The values in the following table, the minimum direct gap, density and volume per atom of 7 crystals that contain gold, were obtained from AM05 calculations in VASP.

| crystal | minimum direct gap (eV) | density (g/cm³) | volume per atom (Å³) |
|---|---|---|---|
| Au2S (Pn-3m) | 2.061 | 9.79 | 24.1 |
| LaAuO2 (Pnnm) | 2.202 | 9.15 | 16.7 |
| ScAuSn (half-Heusler) | 1.399 | 9.06 | 22.0 |
| ScAuGe (half-Heusler) | 0.906 | 8.78 | 19.8 |
| ScAuSi (half-Heusler) | 1.619 | 7.85 | 19.0 |
| AlGaAu2S4 (I-4) | 0.379 | 6.22 | 20.6 |
| Cs2CuAuO2 (C2/m) | 1.391 | 5.41 | 28.6 |

Among these crystals, Cs2CuAuO2 has the lowest density, 5.41 g/cm³, and Au2S the highest, 9.79 g/cm³. The density and the minimum direct gap largely go together: a higher density usually comes with a larger minimum direct gap. Au2S and LaAuO2 provide a counterexample. The density of Au2S is higher (9.79 g/cm³ against 9.15 g/cm³), but the minimum direct gap of Au2S is smaller (2.061 eV against 2.202 eV). The series ScAuSi 7.85 g/cm³, ScAuGe 8.78 g/cm³, ScAuSn 9.06 g/cm³ changes only one element, each time for the next one down the group, and the density grows with every step.